For 19 crystals that contain sulfur I ran PBE calculations in VASP. The table shows the resulting mean nearest-neighbour distance and band gap.

| crystal | mean nearest-neighbour distance (Å) | band gap (eV) |
|---|---|---|
| ZnCr4CdS8 (F-43m) | 2.401 | 0.34 |
| Cd2TeS (R-3m) | 2.863 | 0.00 |
| Y2Te2S (P-6m2) | 2.911 | 0.77 |
| HfSn3S8 (I-42m) | 2.505 | 0.00 |
| K8SeS3 (Pm-3m) | 3.255 | 2.24 |
| Pb4Se3S (P4/mmm) | 3.051 | 0.38 |
| CdHg3Te2SeS (Cm) | 2.692 | 0.00 |
| TiSnSe2S2 (Cm) | 2.493 | 0.00 |
| ZnS (rock salt) | 2.552 | 0.00 |
| Zn3CdTe3S (Pm) | 2.564 | 0.71 |
| BaSnSO2 (P4mm) | 2.303 | 0.00 |
| ScInTeS2 (Imm2) | 2.542 | 1.62 |
| MgZn4SeS4 (R3m) | 2.387 | 1.71 |
| NaNbS2 (P6_3/mmc) | 2.589 | 0.60 |
| Hf2InS3 (P-3m1) | 2.721 | 0.00 |
| MgHg2SeS2 (P3m1) | 2.566 | 0.00 |
| La2SnS2N2 (P-6m2) | 2.528 | 0.00 |
| Au6TeSCl2 (C2) | 2.560 | 0.00 |
| Mg2SeS (Pmc2_1) | 2.497 | 2.90 |

I can't see any clear relation between the band gap and the mean nearest-neighbour distance in this table. K8SeS3 has the largest mean nearest-neighbour distance in the table at 3.255 Å, and BaSnSO2 has the smallest mean nearest-neighbour distance at 2.303 Å.